### A look at density of states near the Fermi level and Fermi velocity in crystals that contain nickel

Here are 6 crystals that contain nickel with their density of states near the Fermi level and Fermi velocity. Every value comes from an RPBE calculation run in VASP. The atomic positions and cell shapes come from an earlier relaxation with PBEsol.

\begin{tabular}{lrrr}
\hline
crystal & structure & DOS within 0.2 eV of the Fermi level (states/eV per atom) & mean Fermi velocity (×10⁵ m/s) \\
\hline
CoNiRu & Imm2 & 1.25 & 2.5 \\
NiPtMo & Imm2 & 0.67 & 4.2 \\
ZnNi & P4/mmm & 0.29 & 7.3 \\
CoNiPd2 & Pmm2 & 1.04 & 3.0 \\
NiPtSi2 & P4mm & 0.25 & 5.7 \\
FeNi & P4/mmm & 0.60 & 4.7 \\
\hline
\end{tabular}

Crystals with a higher density of states near the Fermi level tend to have a lower Fermi velocity, though not in every case. Not every crystal fits. ZnNi has a density of states near the Fermi level of 0.29 states/eV per atom and NiPtSi2 one of 0.25 states/eV per atom, so the density of states near the Fermi level of ZnNi is higher. Yet the Fermi velocity of ZnNi is higher: 7.3 ×10⁵ m/s against 5.7 ×10⁵ m/s. ZnNi has the highest Fermi velocity in the table, at 7.3 ×10⁵ m/s, and CoNiRu the lowest, at 2.5 ×10⁵ m/s.